Below are the density, formation energy and mean nearest-neighbour distance of 6 crystals of space group Cm. Each value comes from a PET-OMAD-S calculation carried out in UPET.

<table>
<tr><th>crystal</th><th>density (g/cm³)</th><th>formation energy (eV/atom)</th><th>mean nearest-neighbour distance (Å)</th></tr>
<tr><td>Mg6BiSb3</td><td>4.6</td><td>−0.3462</td><td>2.8759</td></tr>
<tr><td>Ge3SnSe4</td><td>5.9</td><td>−0.2894</td><td>2.6801</td></tr>
<tr><td>Ga3As2P</td><td>5.0</td><td>−0.3325</td><td>2.3949</td></tr>
<tr><td>AlB4SbAs4</td><td>5.1</td><td>0.0778</td><td>2.1239</td></tr>
<tr><td>ScGaInN3</td><td>5.5</td><td>−0.7517</td><td>2.0266</td></tr>
<tr><td>SiGeSnN4</td><td>6.3</td><td>−0.2604</td><td>1.9036</td></tr>
</table>

Crystals with a higher density tend to have a smaller mean nearest-neighbour distance. Ge3SnSe4 and AlB4SbAs4 provide a counterexample. The density of Ge3SnSe4 is higher (5.9 g/cm³ against 5.1 g/cm³), but the mean nearest-neighbour distance of Ge3SnSe4 is larger (2.6801 Å against 2.1239 Å). The highest density belongs to SiGeSnN4 (6.3 g/cm³) and the lowest to Mg6BiSb3 (4.6 g/cm³).